The table covers 12 point defects in crystals that contain nitrogen. Its columns give the maximum atomic spin moment and maximum gap near the Fermi level. Every value comes from a calculation with PBEsol in CP2K 2026.2. The geometries were not relaxed in these runs. They had been relaxed with r2SCAN before.

| crystal | crystal structure | defect | max. spin moment of an atom (μB) | max. gap near the Fermi level (eV) |
|---|---|---|---|---|
| ScN | zinc blende | Pb-doped, cell of 32 atoms | 0.215 | 1.559 |
| AlN | wurtzite | Cd-doped, cell of 72 atoms | 0.220 | 3.667 |
| Mg3WN4 | Pmn2_1 | V-doped, cell of 32 atoms | 0.275 | 3.038 |
| GaAlN2 | P3m1 | Pb-doped, cell of 36 atoms | 0.321 | 1.598 |
| AlGaB2N4 | Amm2 | N vacancy (next to 2 B), cell of 31 atoms | 0.396 | 1.927 |
| SiGeN2O | Cm | Sb-doped, cell of 35 atoms | 0.503 | 1.496 |
| Al6PN5 | Cm | Al vacancy (site 1 of 6), cell of 35 atoms | 0.646 | 1.045 |
| Si3N4 | I-43d | C-doped, cell of 28 atoms | 0.756 | 2.330 |
| InAlN2 | R3m | In vacancy, cell of 27 atoms | 0.782 | 0.482 |
| Si5GeN8 | Cc | Si vacancy (site 4 of 5), cell of 27 atoms | 0.913 | 2.711 |
| Ta3N5 | Cmcm | Re-doped, cell of 48 atoms | 1.204 | 0.748 |
| LiSi2N3 | Cmc2_1 | Si vacancy, cell of 35 atoms | 1.491 | 3.784 |

The maximum gap near the Fermi level and the maximum atomic spin moment are not clearly related here. The maximum atomic spin moment ranges from 0.215 μB for Pb-doped ScN to 1.491 μB for the Si vacancy in LiSi2N3.